Calculated formation energy and mean nearest-neighbour distance of crystals that contain phosphorus

For 10 crystals that contain phosphorus, the formation energy and mean nearest-neighbour distance were calculated with PBE, using VASP. The results are gathered in the table below. The mean atomic mass follows from the formula alone, so it is not among the calculated results.

```
crystal,structure,mean atomic mass (u),formation energy (eV/atom),mean nearest-neighbour distance (Å)
Cu2PbP2Cl2,Fmm2,66.73,-0.2447,2.3502
Na3Bi2PS6,P-3m1,59.19,-0.5859,2.7897
Al4AsPSe3,P-6m2,50.08,-0.2691,2.5189
Ga8AsP7,Cm,53.10,-0.4097,2.3868
GaBP2,Pmc2_1,35.62,-0.2413,2.0863
MgCuPBr,Pmm2,49.68,-0.4403,2.3931
BeAgP,P4/nmm,49.29,-0.0316,2.3465
In2AsP,Pca2_1,83.88,-0.1122,2.5974
RuP4,P2_1/c,44.99,-0.4540,2.2251
Ga3Sb2P5,I-4m2,60.76,-0.0523,2.4759
```

There is a tendency in the table for the mean nearest-neighbour distance to be larger where the mean atomic mass is higher. An exception is Cu2PbP2Cl2. Its mean atomic mass (66.73 u) is higher than that of Al4AsPSe3 (50.08 u), while its mean nearest-neighbour distance (2.3502 Å) is smaller than that of Al4AsPSe3 (2.5189 Å). The mean nearest-neighbour distance of Na3Bi2PS6, 2.7897 Å, is the largest in the table, while that of GaBP2, 2.0863 Å, is the smallest.